For 9 crystals of space group Cmcm we collect here the density, volume per atom and formation energy, obtained from calculations with PET-MAD-S 1.6 in UPET 0.3.1. The mean atomic mass is included for reference. It comes from the formula, not from the calculations.

| crystal | mean atomic mass (u) | density (g/cm³) | volume per atom (Å³) | formation energy (eV/atom) |
|---|---|---|---|---|
| AlH3 | 7.5 | 1.27 | 9.80 | -0.0222 |
| ZrSnH3 | 42.6 | 5.88 | 12.03 | -0.2236 |
| MgAl2 | 26.1 | 2.44 | 17.79 | 0.0267 |
| ZrPbH3 | 60.3 | 7.52 | 13.32 | -0.1637 |
| GaWB | 88.1 | 12.73 | 11.50 | -0.1655 |
| LaMg2 | 62.5 | 3.69 | 28.14 | -0.0394 |
| CaBi2 | 152.7 | 8.09 | 31.33 | -0.6262 |
| MgAl2Cu | 35.5 | 3.64 | 16.18 | -0.1850 |
| V3Ru | 63.5 | 7.96 | 13.24 | -0.3103 |

In this set, no crystal exceeds MgAl2 in formation energy (0.0267 eV/atom), and none falls below CaBi2 (-0.6262 eV/atom). Crystals with a higher formation energy mostly show a lower density, even if a few do not follow this pattern. The tendency breaks down for ZrPbH3 and MgAl2Cu: ZrPbH3 has the higher formation energy of the two (-0.1637 eV/atom against -0.1850 eV/atom), yet its density (7.52 g/cm³) is higher than that of MgAl2Cu (3.64 g/cm³).